Below, 14 point defects in crystals that contain arsenic are listed together with their change in volume per atom and distance to the site's neighbours. All values were obtained from calculations with GFN1-xTB in tblite.

```
crystal	crystal structure	defect	change in volume (%)	mean distance to neighbours (Å)
Al2Ga3SbAs4	R3m	C-doped, cell of 30 atoms	-4.779	2.105
Al2Ga4As3P3	Cm	C-doped, cell of 36 atoms	-2.900	2.132
Ga3As2P	P3m1	C-doped, cell of 24 atoms	-4.616	2.156
BAs	zinc blende	Bi-doped, cell of 54 atoms	1.511	2.217
GaAl3As4	R3m	16.7% Si	0.333	2.375
Al2AsP	R3m	Mg-doped, cell of 28 atoms	0.680	2.513
GaAlAs2	P3m1	Mg-doped, cell of 36 atoms	0.513	2.536
AlGa3As3P	Cm	Zn-doped, cell of 32 atoms	0.418	2.543
AlIn2AsP2	P3m1	Se-doped, cell of 24 atoms	1.331	2.551
Al3AsP2	P3m1	Sb-doped, cell of 24 atoms	1.157	2.575
AlGa6As5P2	R3m	25% Se	2.366	2.630
AlGaInAs3	P3m1	Cd-doped, cell of 24 atoms	0.540	2.655
AlGa7As8	Pm	Te-doped, cell of 32 atoms	2.760	2.747
Al2Ga2As3P	P-4m2	Pb-doped, +0.5% biaxial strain in the (001) plane, cell of 32 atoms	1.776	2.790
```

Values of distance to the site's neighbours extend from 2.105 Å, calculated for C-doped Al2Ga3SbAs4, up to 2.790 Å, calculated for Pb-doped Al2Ga2As3P. As a rule, crystals whose change in volume per atom is larger also have a larger distance to the site's neighbours. The tendency is not followed by Bi-doped BAs and Zn-doped AlGa3As3P. Although the change in volume per atom of Bi-doped BAs is larger (1.511 % against 0.418 %), its distance to the site's neighbours is smaller than that of Zn-doped AlGa3As3P (2.217 Å against 2.543 Å).